Table of surface energy and band gap for films that contain bismuth

The table lists surface energy and band gap for 10 films that contain bismuth, all calculated with PBE in VASP 6.6.1.

| crystal | crystal structure | film | surface energy (J/m²) | band gap (eV) |
|---|---|---|---|---|
| HfPdBi(110) | I4mm | 14.3 Å | 0.980 | 0.00 |
| HfPtBi(110) | I4mm | 9.7 Å | 0.947 | 0.00 |
| KBiO3(11-20) | R-3c | 12.1 Å | 0.654 | 0.00 |
| PdPtBiSb(11-20) | P3m1 | 8.5 Å | 0.570 | 0.00 |
| LuBi(001) | rock salt | 12.4 Å | 0.462 | 0.00 |
| Bi4Te3(11-20) | R-3m | 6.7 Å | 0.367 | 0.00 |
| GaInBiAs(11-20) | R3m | 8.9 Å | 0.342 | 0.49 |
| BaCd2BiSb(11-20) | P3m1 | 4.9 Å | 0.324 | 1.09 |
| InBBiAs(11-20) | R3m | 4.1 Å | 0.299 | 0.76 |
| Bi2Se3(100) | Pnma | 11.7 Å | 0.054 | 1.02 |

Range of surface energy: from 0.054 J/m² for Bi2Se3(100) up to 0.980 J/m² for HfPdBi(110). On the whole, band gap and surface energy move in opposite directions. Where the band gap is larger, the surface energy is mostly lower. An exception is BaCd2BiSb(11-20) against InBBiAs(11-20). Its band gap is larger (1.09 eV against 0.76 eV), yet its surface energy is higher (0.324 J/m² against 0.299 J/m²).